**Volume per atom and density of crystals of three elements**

We ran PBE calculations in the unnamed plane-wave code for 6 crystals of three elements. The table shows the resulting volume per atom and density. The column for mean atomic mass comes from the formula alone.

\begin{tabular}{lrrrr}
\hline
crystal & structure & volume per atom (Å³) & density (g/cm³) & mean atomic mass (u) \\
\hline
SnPb5S6 & P4/mmm & 26.8 & 6.955 & 112.3 \\
Hf3SnTe8 & C2/m & 35.0 & 6.627 & 139.6 \\
ZnBe2Te5 & P-42m & 29.2 & 5.127 & 90.2 \\
ScGa5S & P222 & 21.1 & 4.781 & 60.8 \\
Ga2BAs3 & I4/mmm & 21.9 & 4.738 & 62.5 \\
Na5ZrO2 & P-4m2 & 24.4 & 2.029 & 29.8 \\
\hline
\end{tabular}

The mean atomic mass tends to follow the volume per atom. Higher values of one mostly come with higher values of the other. ZnBe2Te5 breaks the pattern when set beside SnPb5S6. Its volume per atom is larger (29.2 Å³ against 26.8 Å³). Its mean atomic mass, however, is lower (90.2 u against 112.3 u). The largest volume per atom in the table belongs to Hf3SnTe8, at 35.0 Å³. The smallest belongs to ScGa5S, at 21.1 Å³.